### Crystals that contain sodium and their calculated band gap, volume per atom and refractive index

Listed below are the band gap, volume per atom and refractive index of 10 crystals that contain sodium, as calculated in VASP with PBEsol.

| crystal | structure | band gap (eV) | volume per atom (Å³) | long-wavelength refractive index |
|---|---|---|---|---|
| Cs2NaScI6 | Fm-3m | 2.212 | 41.629 | 2.011 |
| Rb3NaLi4O4 | Pm | 2.279 | 15.723 | 1.794 |
| BaNaZrNbO6 | F-43m | 2.330 | 13.510 | 2.293 |
| NaLiTa2O6 | Amm2 | 2.473 | 12.296 | 2.210 |
| Cs2NaScBr6 | Fm-3m | 3.146 | 33.156 | 1.846 |
| NaLiO | Pnma | 3.619 | 9.920 | 1.730 |
| Cs2NaScCl6 | Fm-3m | 3.962 | 28.247 | 1.740 |
| Cs2NaLaBr6 | Fm-3m | 4.227 | 37.748 | 1.761 |
| Cs2NaLuCl6 | Fm-3m | 5.359 | 29.562 | 1.697 |
| NaClO3 | P2_13 | 5.623 | 14.078 | 1.558 |

Of the crystals in the table, BaNaZrNbO6 has the highest refractive index (2.293) and NaClO3 the lowest (1.558). A tendency can be observed for the refractive index to be lower in crystals whose band gap is larger, though not without exceptions. BaNaZrNbO6 departs from this tendency: its band gap is larger than that of Cs2NaScI6 (2.330 eV against 2.212 eV), yet its refractive index is higher (2.293 against 2.011). The same irregularity appears for NaLiTa2O6 relative to Rb3NaLi4O4. Here NaLiTa2O6 has the larger band gap of the two, with 2.473 eV against 2.279 eV, and yet its refractive index is higher, amounting to 2.210 as against 1.794 for Rb3NaLi4O4.